Computed band gap, electron affinity and ionisation energy for a set of films that contain chlorine

The following table gathers calculated values of the band gap, electron affinity and ionisation energy for 7 films that contain chlorine. All of them come from RPBE calculations carried out in VASP. These calculations start from structures previously relaxed with PBE.

<table>
<tr><th>crystal</th><th>crystal structure</th><th>film</th><th>band gap (eV)</th><th>electron affinity (eV)</th><th>ionisation energy (eV)</th></tr>
<tr><td>KCl(110)</td><td>–</td><td>11 Å, K at the surface</td><td>4.285</td><td>1.4</td><td>5.69</td></tr>
<tr><td>KClO4(001)</td><td>–</td><td>7 Å, O at the surface</td><td>5.484</td><td>1.9</td><td>7.35</td></tr>
<tr><td>KSClO3(001)</td><td>–</td><td>7 Å, S at the surface</td><td>2.193</td><td>3.8</td><td>6.00</td></tr>
<tr><td>AgCl(110)</td><td>rock salt</td><td>11.9 Å</td><td>1.220</td><td>4.4</td><td>5.62</td></tr>
<tr><td>K3Ag2Cl5(110)</td><td>–</td><td>11 Å, Ag at the surface</td><td>2.435</td><td>4.5</td><td>6.91</td></tr>
<tr><td>KSeClO3(001)</td><td>–</td><td>7 Å, Se at the surface</td><td>1.135</td><td>4.5</td><td>5.65</td></tr>
<tr><td>Tl2SnCl6(111)</td><td>Fm-3m</td><td>17.8 Å</td><td>2.675</td><td>4.6</td><td>7.27</td></tr>
</table>

The band gap is largest for KClO4(001) (5.484 eV) and smallest for KSeClO3(001) (1.135 eV). As a rule, crystals with a higher ionisation energy also tend to have a larger band gap, though the tendency is not strict. The tendency breaks down for K3Ag2Cl5(110) and KCl(110): K3Ag2Cl5(110) has the higher ionisation energy of the two (6.91 eV against 5.69 eV), yet its band gap (2.435 eV) is smaller than that of KCl(110) (4.285 eV). KCl(110) and KSeClO3(001) have almost equal ionisation energy, 5.69 eV and 5.65 eV, yet their band gap is quite different: 4.285 eV for the first and 1.135 eV for the second.